Calculations with PBE in VASP 6.6.1 gave the gap between filled and empty levels and defect formation energy listed here. The table holds 14 oxygen interstitials.

```
crystal    crystal structure                            defect  gap between filled and empty levels (eV)  defect formation energy (eV)
PbS                rock salt  O interstitial, cell of 33 atoms                                      0.38                        -0.298
ZnS                      R3m  O interstitial, cell of 25 atoms                                      1.94                         0.275
AlGaIn2P4              P-42m  O interstitial, cell of 33 atoms                                      1.13                        -2.109
Si2GeO6                   C2  O interstitial, cell of 37 atoms                                      3.77                         1.942
RbK5S6                  Amm2  O interstitial, cell of 37 atoms                                      1.37                        -1.470
TiO2                    Pnma  O interstitial, cell of 25 atoms                                      2.31                         5.581
TiSiC2                  P3m1  O interstitial, cell of 37 atoms                                      1.00                        -1.274
Sc2InN3               I4/mmm  O interstitial, cell of 31 atoms                                      1.10                         0.779
GaIn4As5                Imm2  O interstitial, cell of 31 atoms                                      0.00                        -0.979
SiO2                P4_12_12  O interstitial, cell of 25 atoms                                      4.36                         1.880
MgZnO2                 P-4m2  O interstitial, cell of 33 atoms                                      1.86                         1.386
Al5Ga3As8               P3m1  O interstitial, cell of 49 atoms                                      0.87                        -1.538
Zn4Te2SeS                 Cm  O interstitial, cell of 33 atoms                                      0.96                        -0.284
ZrHfO4                  P2_1  O interstitial, cell of 25 atoms                                      3.52                         1.626
```

The largest gap between filled and empty levels in the table belongs to the O interstitial in SiO2. The smallest belongs to the O interstitial in GaIn4As5. As a rule, a higher defect formation energy comes with a larger gap between filled and empty levels. The rule is not strict. The O interstitial in PbS and the O interstitial in AlGaIn2P4 are one exception. The defect formation energy of the O interstitial in PbS is higher (-0.298 eV against -2.109 eV). But its gap between filled and empty levels is smaller (0.38 eV against 1.13 eV). 5 crystals here contain oxygen. Their mean gap between filled and empty levels is 3.16 eV. For the others, it is 0.97 eV.